### Band gap and effective hole mass across crystals of space group Pnnm

Tabulated are calculated band gap and effective hole mass (PBE, VASP) for 6 crystals of space group Pnnm.

| crystal | band gap (eV) | hole mass (mₑ) |
|---|---|---|
| Al2SiO5 | 4.838 | 3.204 |
| La4N2O3 | 1.752 | 1.785 |
| La4S3N2 | 1.182 | 1.266 |
| Mg3Al2S6 | 3.426 | 1.003 |
| La4Te3N2 | 0.711 | 0.719 |
| RuAs2 | 0.446 | 0.283 |

Crystals with a larger effective hole mass mostly have a larger band gap as well. Counter to this, the band gap of La4N2O3 (1.752 eV) is smaller than that of Mg3Al2S6 (3.426 eV), although La4N2O3 has the larger effective hole mass (1.785 mₑ against 1.003 mₑ). The effective hole mass ranges from 0.283 mₑ for RuAs2 to 3.204 mₑ for Al2SiO5.